## Calculated longitudinal speed of sound and transverse speed of sound for crystals of space group I4mm

For this table we calculated the longitudinal speed of sound and transverse speed of sound of 8 crystals of space group I4mm, using PET-OMat-S as implemented in UPET. The mean atomic mass column needs no calculation of its own, since the formula fixes it.

```
crystal,longitudinal speed of sound (km/s),transverse speed of sound (km/s),mean atomic mass (u)
HfTi3CrN5,7.68,4.33,44.4
NbCrWSi6,7.45,4.57,55.3
Hf2TiNb2C5,7.26,4.38,65.1
VW2Si5Ge,6.69,4.11,70.2
NbNiWSi6,6.45,3.43,56.0
MnFeCo,5.23,3.17,56.6
SrRhGe3,4.17,2.04,81.7
CaLa3In4,3.42,1.89,114.5
```

Looking at longitudinal speed of sound and transverse speed of sound side by side, most crystals with a higher longitudinal speed of sound also show a higher transverse speed of sound. One exception is HfTi3CrN5. Its longitudinal speed of sound is higher than that of NbCrWSi6 (7.68 km/s against 7.45 km/s), yet its transverse speed of sound is lower (4.33 km/s against 4.57 km/s).